Crystals of two elements: mean nearest-neighbour distance, density and minimum direct gap

The table below gives the mean nearest-neighbour distance, density and minimum direct gap of 15 crystals of two elements, calculated with PBE+D3 in GPAW. The mean atomic mass follows from the formula alone and was not calculated.

| crystal | mean nearest-neighbour distance (Å) | density (g/cm³) | mean atomic mass (u) | minimum direct gap (eV) |
|---|---|---|---|---|
| HgTe (P3_121) | 2.7585 | 8.805 | 164.1 | 0.467 |
| InTe (P6_3/mmc) | 2.8185 | 5.568 | 121.2 | 0.220 |
| AlSb (zinc blende) | 2.6772 | 4.180 | 74.4 | 1.438 |
| InS (R3m) | 2.5337 | 4.606 | 73.4 | 0.714 |
| GaAs (zinc blende) | 2.4804 | 5.112 | 72.3 | 0.290 |
| Cu2Se (R-3m) | 2.3310 | 5.745 | 68.7 | 0.661 |
| SrO (rock salt) | 2.5812 | 5.002 | 51.8 | 3.453 |
| ZnS (zinc blende) | 2.3290 | 4.160 | 48.7 | 2.167 |
| BAs (zinc blende) | 2.0734 | 5.186 | 42.9 | 3.284 |
| Na3As (Fm-3m) | 3.0486 | 2.739 | 36.0 | 0.317 |
| SiS2 (CdI2 type) | 2.3157 | 2.781 | 30.7 | 1.949 |
| Mg2Si (antifluorite) | 2.7205 | 2.054 | 25.6 | 2.074 |
| BP (zinc blende) | 1.9609 | 2.988 | 20.9 | 3.415 |
| MgF2 (rutile) | 1.9999 | 3.089 | 20.8 | 6.952 |
| SiC (P6_3mc) | 1.8923 | 3.185 | 20.0 | 3.121 |

The minimum direct gap ranges from 0.220 eV for InTe to 6.952 eV for MgF2. Crystals with a larger minimum direct gap tend, on the whole, to have a smaller mean nearest-neighbour distance. This does not hold for SrO and SiS2. The minimum direct gap of SrO is larger, at 3.453 eV against 1.949 eV, but its mean nearest-neighbour distance is larger, at 2.5812 Å against 2.3157 Å. Comparing Mg2Si with GaAs gives a further counterexample: the minimum direct gap is 2.074 eV for Mg2Si and 0.290 eV for GaAs, whereas the mean nearest-neighbour distance is 2.7205 Å for Mg2Si and 2.4804 Å for GaAs, so the mean nearest-neighbour distance of Mg2Si is larger despite its larger minimum direct gap. SrO and BP have nearly the same minimum direct gap (3.453 eV and 3.415 eV) but clearly different values of mean nearest-neighbour distance (2.5812 Å and 1.9609 Å).